Below are the maximum atomic spin moment and surface energy of 17 films that contain cobalt. All values come from PBEsol calculations run in GPAW.

| crystal | crystal structure | film | max. spin moment of an atom (μB) | surface energy (J/m²) |
|---|---|---|---|---|
| CdCoF4(010) | Cmmm | 6.9 Å | 2.607 | 0.41 |
| Co2Sb(100) | P4/nmm | 3.7 Å | 1.657 | 1.37 |
| Co2Ag(110) | I4/mmm | 5.7 Å | 1.825 | 1.91 |
| Fe2CoPd(110) | P4/mmm | 5.7 Å | 2.931 | 2.35 |
| CrCo2Si(110) | Heusler | 3.9 Å | 2.174 | 2.43 |
| CoPt(11-20) | WC type | 5.4 Å | 2.013 | 2.43 |
| Co3Cu(100) | I4/mmm | 3.5 Å | 1.774 | 2.46 |
| MnCo2Si(110) | Heusler | 5.9 Å | 3.204 | 2.47 |
| AlCo2Ni(100) | I4/mmm | 7.0 Å | 1.372 | 2.58 |
| MnCoSi(100) | Pnma | 8.4 Å | 3.310 | 2.61 |
| Co6Ir(100) | C2/m | 4.1 Å | 1.778 | 2.62 |
| FeCo2(0001) | P-3m1 | 18.2 Å | 2.321 | 2.62 |
| Mn2AlCo(110) | F-43m | 4.0 Å | 3.626 | 2.82 |
| CoNi(11-20) | R-3m | 7.3 Å | 1.905 | 2.83 |
| Co4Ni(100) | C2/m | 7.1 Å | 1.818 | 2.87 |
| FeCo4(001) | C2/m | 10.5 Å | 2.438 | 2.96 |
| CoIr2(100) | Immm | 5.3 Å | 1.686 | 3.23 |

- Here the maximum atomic spin moment shows no consistent relation to the surface energy.
- The highest surface energy in the table belongs to CoIr2(100), at 3.23 J/m², and the lowest to CdCoF4(010), at 0.41 J/m².
- Although their surface energies are close (2.61 J/m² for MnCoSi(100), 2.62 J/m² for FeCo2(0001)), the maximum atomic spin moment of MnCoSi(100) is 3.310 μB and that of FeCo2(0001) is 2.321 μB.